## Calculated formation energy and mean nearest-neighbour distance of crystals of space group I4/mmm

The following table gives calculated formation energy and mean nearest-neighbour distance for 19 crystals of space group I4/mmm. The calculations used PBEsol as implemented in VASP.

| crystal | formation energy (eV/atom) | mean nearest-neighbour distance (Å) |
|---|---|---|
| ZrAg2 | -0.0966 | 2.866 |
| LiAg3 | -0.1368 | 2.819 |
| CdHg2SnTeS3 | -0.2321 | 2.761 |
| Sr8Sb4H2O | -1.2459 | 2.742 |
| TiPd3 | -0.6297 | 2.739 |
| Zr2Pb3Se7 | -0.6727 | 2.710 |
| TiNbAl12W2 | -0.2820 | 2.684 |
| Al6Ni | -0.1900 | 2.662 |
| Rb3CrCl6 | -1.6083 | 2.580 |
| Fe2Pd | 0.0490 | 2.577 |
| Al2CoCu | -0.4115 | 2.466 |
| CoNi3 | 0.0019 | 2.441 |
| NaBrF | -1.7711 | 2.292 |
| K2NiF4 | -2.3384 | 2.173 |
| Hf2MoN3 | -1.4638 | 2.162 |
| Sc4AlN5 | -1.8788 | 2.136 |
| CsLi2CuO2 | -1.2517 | 2.126 |
| Lu2CuO4 | -2.7185 | 2.068 |
| Zr2Ni3Pb2O8 | -1.6676 | 2.027 |

Fe2Pd shows the highest formation energy in the table (0.0490 eV/atom), while Lu2CuO4 shows the lowest formation energy (-2.7185 eV/atom). A higher formation energy tends to go with a larger mean nearest-neighbour distance, although not in every case.

CoNi3 has a higher formation energy than Sr8Sb4H2O (0.0019 eV/atom against -1.2459 eV/atom), yet its mean nearest-neighbour distance is smaller, at 2.441 Å against 2.742 Å. The formation energy hardly distinguishes Sr8Sb4H2O from CsLi2CuO2, at -1.2459 eV/atom and -1.2517 eV/atom, whereas the mean nearest-neighbour distance differs clearly: 2.742 Å against 2.126 Å.